Below are the elastic constant C33, minimum optical phonon frequency and longitudinal speed of sound of 11 crystals that contain gallium. The values come from PET-MAD-S 1.6 calculations done in UPET, not from measurement.

```
crystal            C33 (GPa)  min. optical phonon at Γ (cm⁻¹)  longitudinal speed of sound (km/s)
AlGaCuSe4 (I-4)        61.43                               79                               3.725
AlGaAg2Se4 (I-4)       62.56                               33                               3.835
Ga5Sb4As (I-4m2)       81.61                               50                               4.163
Zr2GaSb3 (P-4m2)      162.84                               76                               4.492
GaCuSeS (P3m1)        137.58                               60                               4.596
Al2GaInSe6 (R3)       124.83                               73                               4.616
Ga2CuSbS2 (I-4m2)      86.34                               66                               4.694
AlGa3Sb2P2 (P3m1)     140.08                               43                               4.933
Be2GaCuS4 (I-42m)     133.19                              118                               6.575
YGa4N5 (R-3m)         475.16                               82                               7.294
GaB4N5 (R3m)          868.39                              148                              11.938
```

As a rule, the elastic constant C33 tends to be higher where the longitudinal speed of sound is higher. An example that does not fit is Ga2CuSbS2, whose longitudinal speed of sound (4.694 km/s) is higher than that of Zr2GaSb3 (4.492 km/s), although its elastic constant C33 (86.34 GPa) is lower than that of Zr2GaSb3 (162.84 GPa). GaB4N5 has the highest elastic constant C33 in the table, 868.39 GPa, and AlGaCuSe4 the lowest, 61.43 GPa.